**Computed density, density of states near the Fermi level and formation energy of selected crystals of two elements**

Calculations with PBEsol in GPAW 26.7.0 provide the density, density of states near the Fermi level and formation energy of the 9 crystals of two elements compiled below. The mean atomic mass follows from the formula alone and was not calculated.

| crystal | structure | density (g/cm³) | mean atomic mass (u) | DOS within 0.2 eV of the Fermi level (states/eV per atom) | formation energy (eV/atom) |
|---|---|---|---|---|---|
| Ti5Nb | Pmm2 | 5.51 | 55.4 | 1.20 | 0.02 |
| Al3Cu | Cmmm | 4.06 | 36.1 | 0.34 | -0.05 |
| RuRe | P3m1 | 17.13 | 143.6 | 0.75 | -0.06 |
| ZnCu | CsCl type | 8.66 | 64.5 | 0.24 | -0.11 |
| NbAl | WC type | 5.88 | 59.9 | 0.69 | -0.18 |
| SrAg5 | P6/mmm | 8.32 | 104.5 | 0.41 | -0.18 |
| MoAs2 | C2/m | 8.20 | 81.9 | 0.35 | -0.32 |
| YNi | Pnma | 6.34 | 73.8 | 0.76 | -0.43 |
| SrAu5 | P6/mmm | 14.13 | 178.7 | 0.33 | -0.44 |

Among the entries, the highest density belongs to RuRe, at 17.13 g/cm³, and the lowest to Al3Cu, at 4.06 g/cm³. Across the table, mean atomic mass and density tend to increase together: crystals with a higher mean atomic mass mostly have a higher density. Comparing MoAs2 with ZnCu gives a counterexample. The mean atomic mass of MoAs2 (81.9 u) exceeds that of ZnCu (64.5 u), while the density of MoAs2 (8.20 g/cm³) is lower than that of ZnCu (8.66 g/cm³). The volume per atom is 16.6 Å³ for MoAs2 and 12.4 Å³ for ZnCu. This difference outweighs the heavier atoms of MoAs2, which is why MoAs2 is the less dense crystal.